The 9 crystals that contain aluminium in the table below were calculated with PBE+D3(BJ) in GPAW, and for each we give the effective hole mass and effective electron mass. Structural relaxation was carried out separately, with PBEsol, ahead of these calculations.

```
crystal	structure	hole mass (mₑ)	electron mass (mₑ)
AlGa2In2As5	P1	0.081	0.031
Al3In2As5	C2	0.164	0.071
Al2SbAs	Pmn2_1	0.338	0.358
Al2Ga3InP6	P-4m2	0.265	0.344
Al2In2SbAsP2	Pm	0.152	0.092
Li3AlGa2O6	C2/m	1.565	0.447
Al3Ga3As5P	Cm	0.181	0.089
AlGaInN3	Cc	0.469	0.189
AlGa2As2P	P3m1	0.155	0.076
```

Of all the entries, Li3AlGa2O6 reaches the largest effective hole mass (1.565 mₑ), while AlGa2In2As5 has the smallest effective hole mass (0.081 mₑ). The effective electron mass and the effective hole mass largely go together in this set: a larger effective electron mass usually comes with a larger effective hole mass. Al2In2SbAsP2 and Al3In2As5 run against this pattern. Al2In2SbAsP2 has the larger effective electron mass (0.092 mₑ vs. 0.071 mₑ), and still its effective hole mass, 0.152 mₑ, is smaller than the 0.164 mₑ found for Al3In2As5. The 6 crystals that contain arsenic have a mean effective hole mass of 0.178 mₑ, compared with 0.766 mₑ for the rest.